# Density and mean nearest-neighbour distance of crystals of space group P4/mmm from calculation

We calculated the density and mean nearest-neighbour distance of 9 crystals of space group P4/mmm with LDA in VASP. The results are collected in the table. The mean atomic mass is derived from the composition and does not depend on the calculations.

```
crystal,density (g/cm³),mean atomic mass (u),mean nearest-neighbour distance (Å)
Pt2WMo,18.798,167.5,2.69
Au3Pd2,16.992,160.8,2.73
AgAu,15.523,152.4,2.83
Re2MoO9,6.399,51.0,1.87
Sr2MnCoO6,6.136,38.5,2.01
YScCu2,6.133,65.2,2.84
CoNiSi4,5.112,38.3,2.29
MoTe2O9,5.101,41.3,1.88
Sc2CN,4.182,29.0,2.25
```

In general, the mean atomic mass is higher where the density is higher. The tendency fails for Re2MoO9 and YScCu2. Although Re2MoO9 has the higher density, 6.399 g/cm³ against 6.133 g/cm³, its mean atomic mass of 51.0 u is lower than the 65.2 u of YScCu2. Because its volume per atom of 17.665 Å³ exceeds the 13.243 Å³ of Re2MoO9, YScCu2 has the lower density, although its atoms are heavier on average. The mean density is 5.879 g/cm³ for the 3 crystals that contain oxygen and 11.123 g/cm³ for all others. Pt2WMo shows the highest density in the table, 18.798 g/cm³, while Sc2CN shows the lowest, 4.182 g/cm³.